Calculated change in volume per atom and distance to the site's neighbours of point defects in crystals that contain tin

Each row holds one of 11 point defects in crystals that contain tin, together with its change in volume per atom and distance to the site's neighbours. The values come from PET-MAD-S 1.6 calculations run in UPET.

```
crystal     crystal structure                                             defect  change in volume (%)  mean distance to neighbours (Å)
Cu5AuSn6                P-3m1                                           16.7% In                  -0.4                           2.7609
Cs2SnI6                 Fm-3m                         In-doped, cell of 36 atoms                  -0.4                           2.9367
Sn2TeSe                  R-3m                                           14.3% As                  -1.0                           2.9462
Si7Sn                    P3m1                         Mg-doped, cell of 32 atoms                   2.0                           2.5646
CuAg2Sn                P2_1/m  12.5% Pb, −1.2% biaxial strain in the (001) plane                   6.1                           3.0824
SiGeSn                   P3m1                         As-doped, cell of 24 atoms                   0.3                           2.6226
AuPtSn4                  R-3m                         Ga-doped, cell of 24 atoms                  -1.5                           3.0429
Ag3Au3Sn2               P-6m2                         Bi-doped, cell of 24 atoms                   1.7                           3.0921
SnPb2TeSe2               Immm                         Na-doped, cell of 30 atoms                  -0.5                           3.1253
ZrTiPd2Sn2              P-4m2                                           12.5% Cu                  -0.8                           2.6800
SnTe                rock salt                         Se-doped, cell of 32 atoms                  -0.2                           3.1412
```

The largest distance to the site's neighbours in the table belongs to Se-doped SnTe, at 3.1412 Å, and the smallest to Mg-doped Si7Sn, at 2.5646 Å. Sorting the entries by distance to the site's neighbours does not put them in any recognisable order of change in volume per atom. Averaged over the 3 crystals that contain tellurium, the distance to the site's neighbours is 3.0709 Å, against 2.8478 Å for the rest.